### Volume per atom, minimum direct gap and density across crystals of space group P4/mmm

Calculated volume per atom, minimum direct gap and density for 6 crystals of space group P4/mmm. Method: PBE. Code: CP2K 2026.2. Mean atomic mass was taken from the chemical formula. No calculation involved.

| crystal | volume per atom (Å³) | minimum direct gap (eV) | mean atomic mass (u) | density (g/cm³) |
|---|---|---|---|---|
| TiH2O | 12.6 | 0.22 | 16.47 | 2.2 |
| SrHfAl2O6 | 10.2 | 2.79 | 41.61 | 6.7 |
| SrZrAl2O6 | 10.3 | 2.32 | 32.88 | 5.3 |
| BaPbO2 | 20.5 | 0.67 | 94.13 | 7.6 |
| RbLaZr2S6 | 25.0 | 0.64 | 59.92 | 4.0 |
| SrTiAl2O6 | 10.1 | 0.80 | 28.54 | 4.7 |

Most crystals here follow one pattern. The larger the minimum direct gap, the smaller the volume per atom. A few break it. SrHfAl2O6 and SrTiAl2O6 go against this. Minimum direct gap: 2.79 eV for SrHfAl2O6, 0.80 eV for SrTiAl2O6. Volume per atom: 10.2 Å³ for SrHfAl2O6, 10.1 Å³ for SrTiAl2O6. So SrHfAl2O6 has the larger minimum direct gap but the larger volume per atom. Of these crystals, 3 contain strontium. Their minimum direct gaps average 1.97 eV, against 0.51 eV for the others.